Entries: 7 point defects in crystals that contain sulfur. For each, maximum atomic spin moment and density of states near the Fermi level as calculated with vdW-DF-C09 (SIESTA 5.4.2). Relaxation was done separately, with PBE+D3(BJ).

| crystal | crystal structure | defect | max. spin moment of an atom (μB) | DOS within 0.4 eV of the Fermi level (states/eV per atom) |
|---|---|---|---|---|
| VWSe2S2 | P3m1 | 25% As | 0.6 | 0.5 |
| NbVS4 | P-6m2 | Ti-doped, cell of 24 atoms | 0.9 | 0.6 |
| TaWS4 | P-6m2 | V-doped, cell of 24 atoms | 0.0 | 0.4 |
| ScVSe2S2 | P3m1 | Br-doped, cell of 24 atoms | 0.5 | 0.5 |
| VWS4 | P-6m2 | Ta-doped, cell of 24 atoms | 0.7 | 0.4 |
| TiWTe2S2 | P-6m2 | Sb-doped, cell of 24 atoms | 0.1 | 0.5 |
| ZrNbMo2S8 | P3m1 | Fe-doped, cell of 36 atoms | 1.2 | 0.4 |

Of all entries, Fe-doped ZrNbMo2S8 has the largest maximum atomic spin moment and V-doped TaWS4 the smallest (1.2 μB and 0.0 μB). In this set, density of states near the Fermi level does not follow maximum atomic spin moment in any clear way.